Table of effective hole mass and formation energy for crystals that contain selenium

The following table summarises effective hole mass and formation energy for 9 crystals that contain selenium. The values were computed in GPAW at the PBEsol level.

```
crystal,structure,hole mass (mₑ),formation energy (eV/atom)
Cd8Te6SeS,F-43m,0.13,-0.4177
Ga2Cu2SeS3,C2,0.26,-0.5739
Mg2Zn3CdSe6,P3m1,0.38,-0.8125
CaScBiTe2Se2,P2/m,0.38,-1.0951
Be2Cd4Se3S3,P3m1,0.39,-0.5877
MgCd5SeS5,P3m1,0.39,-0.7541
Mg6Te2SeS3,P3m1,0.49,-1.1482
Zn2Pb2SeS3,P3m1,0.51,-0.4896
CaMgZn2Sn2Se8,C2,0.58,-0.7044
```

The highest formation energy in the table is found for Cd8Te6SeS (-0.4177 eV/atom), the lowest for Mg6Te2SeS3 (-1.1482 eV/atom). No consistent tendency linking the effective hole mass to the formation energy is observed in the table. Among the 3 crystals that contain tellurium, the formation energy averages -0.8870 eV/atom, against -0.6537 eV/atom among the others.